### Computed ionisation energy, surface energy and electron affinity of selected films with (11-20) faces

For 15 films with (11-20) faces, the table lists ionisation energy, surface energy and electron affinity as calculated at the PBEsol level in GPAW.

```
crystal,crystal structure,film,ionisation energy (eV),surface energy (J/m²),electron affinity (eV)
CdGeN2(11-20),P3m1,4.9 Å,5.4,0.968,5.1
B3AsP2(11-20),P3m1,8.1 Å,5.5,1.962,5.1
CrAgTeSe(11-20),R3m,6.5 Å,5.1,0.299,5.0
AsP(11-20),R3m,5.4 Å,5.0,0.663,4.8
GaBSb2(11-20),P3m1,4.0 Å,5.1,0.453,4.2
InBAs2(11-20),R3m,3.8 Å,5.3,0.242,4.2
Ge2TeS(11-20),R3m,10.0 Å,4.7,0.354,4.2
CrCdSe2(11-20),R3m,4.2 Å,4.1,0.325,4.1
ZnCdSeS(11-20),R3m,6.0 Å,5.8,0.361,4.0
SrAl2Si2(11-20),P-3m1,10.4 Å,3.6,0.891,3.5
Cd2TeS(11-20),P3m1,4.3 Å,5.8,0.222,3.5
SnPbSe2(11-20),R-3m,4.3 Å,4.7,0.250,3.5
Mg3Se2S(11-20),P3m1,8.3 Å,6.3,0.522,3.4
Zn2HgTe3(11-20),P3m1,4.4 Å,5.3,0.216,3.4
KNbS2(11-20),P6_3/mmc,6.8 Å,2.6,1.112,2.5
```

There is no evident tendency linking electron affinity and ionisation energy among these entries. At the top end of ionisation energy is Mg3Se2S(11-20) with 6.3 eV. At the bottom end is KNbS2(11-20) with 2.6 eV.